This entry records formation energy and mean nearest-neighbour distance of 10 crystals of three elements. The values were calculated with PBEsol, using VASP.

<table>
<tr><th>crystal</th><th>formation energy (eV/atom)</th><th>mean nearest-neighbour distance (Å)</th></tr>
<tr><td>HgPbS2 (P-4m2)</td><td>-0.2011</td><td>2.631</td></tr>
<tr><td>NaAlTe2 (I4/mcm)</td><td>-0.6491</td><td>2.833</td></tr>
<tr><td>Al5In2P7 (I-4m2)</td><td>-0.4564</td><td>2.398</td></tr>
<tr><td>Re2N3F3 (C2)</td><td>-0.8440</td><td>1.857</td></tr>
<tr><td>AlGaSe3 (R3c)</td><td>-0.6104</td><td>2.518</td></tr>
<tr><td>HfNbN2 (P4/mmm)</td><td>-1.5978</td><td>2.217</td></tr>
<tr><td>TaMnH (Amm2)</td><td>-0.1010</td><td>1.864</td></tr>
<tr><td>CuRhAs (P-62m)</td><td>-0.1868</td><td>2.483</td></tr>
<tr><td>MoSiGe (P4mm)</td><td>-0.4042</td><td>2.612</td></tr>
<tr><td>Al2AsP (Cc)</td><td>-0.5003</td><td>2.392</td></tr>
</table>

Sorting by mean nearest-neighbour distance gave no clear order in formation energy. Although Re2N3F3 and TaMnH were close in mean nearest-neighbour distance (1.857 Å, 1.864 Å), their formation energy was not: -0.8440 eV/atom for Re2N3F3, -0.1010 eV/atom for TaMnH.